**Crystals that contain sulfur: formation energy, density of states near the Fermi level and minimum optical phonon frequency**

This section reports formation energy, density of states near the Fermi level and minimum optical phonon frequency of 8 crystals that contain sulfur, computed with PBE in VASP 6.6.1.

| crystal | formation energy (eV/atom) | DOS within 0.2 eV of the Fermi level (states/eV per atom) | min. optical phonon at Γ (cm⁻¹) |
|---|---|---|---|
| SiH2S (P4/mmm) | 0.20 | 0.22 | −115.1 |
| Cu3AsSe2S2 (Cmm2) | −0.01 | 0.30 | −50.2 |
| Hg2PbSe2S (P-3m1) | −0.17 | 0.17 | −76.7 |
| In3CuTe2S3 (P-62m) | −0.20 | 0.32 | −62.8 |
| CdCuS2 (P-4m2) | −0.33 | 0.81 | 73.2 |
| GaInS2 (P4/mmm) | −0.37 | 0.39 | 55.6 |
| Ni3S2 (R32) | −0.38 | 0.42 | 181.4 |
| TiMoCS (P-6m2) | −0.79 | 0.46 | 84.6 |

A higher minimum optical phonon frequency mostly goes with a lower formation energy in this set. A counterexample is Cu3AsSe2S2 against Hg2PbSe2S: its minimum optical phonon frequency is higher (−50.2 cm⁻¹ against −76.7 cm⁻¹), but its formation energy of −0.01 eV/atom is higher than the −0.17 eV/atom of Hg2PbSe2S. At the upper end of the minimum optical phonon frequency range is Ni3S2 with 181.4 cm⁻¹. At the lower end is SiH2S with −115.1 cm⁻¹.

Following the usual convention, the table reports imaginary phonon frequencies as negative values. A structure with at least one such frequency is not stable in this form. It is not shown here that all of these crystals are obtainable. Several may exist only on paper.